This table holds maximum atomic spin moments for 12 crystals that contain silicon. The values come from LDA calculations run in CP2K 2026.2. Before these calculations, the structures were relaxed with PBEsol. Unlike the other columns, the mean atomic mass comes from the formula and was not calculated.

| crystal | structure | max. spin moment of an atom (μB) | mean atomic mass (u) |
|---|---|---|---|
| Fe2SiSn | P-6m2 | 1.3 | 64.62 |
| Co2SiGe | P4/mmm | 0.6 | 54.65 |
| Co4Mo4SiGe3 | P-43m | 0.7 | 72.13 |
| Fe2SiGe | P-6m2 | 1.3 | 53.10 |
| Co2SiO4 | spinel | 2.6 | 29.99 |
| CrFeSiGe | P2_1 | 0.9 | 52.14 |
| Mn3Co3Si2 | P-4m2 | 2.5 | 49.72 |
| FeCo2Si | Heusler | 2.9 | 50.45 |
| V3CoNi3Si | Pm | 0.4 | 51.99 |
| ZnCoSiO4 | Imma | 2.6 | 30.91 |
| Fe5Si3 | P6_3/mcm | 1.9 | 45.44 |
| Fe6Si3GeSn2 | P-6m2 | 1.2 | 60.78 |

FeCo2Si tops the table in maximum atomic spin moment with 2.9 μB, while V3CoNi3Si comes last with 0.4 μB. The maximum atomic spin moment and the mean atomic mass tend to move in opposite directions: a larger maximum atomic spin moment usually comes with a lower mean atomic mass. An exception appears with Fe2SiSn (maximum atomic spin moment 1.3 μB, mean atomic mass 64.62 u) and V3CoNi3Si (maximum atomic spin moment 0.4 μB, mean atomic mass 51.99 u): the crystal with the larger maximum atomic spin moment, Fe2SiSn, has the higher mean atomic mass. The 5 crystals that contain germanium have a mean maximum atomic spin moment of 0.9 μB. The others average 2.0 μB.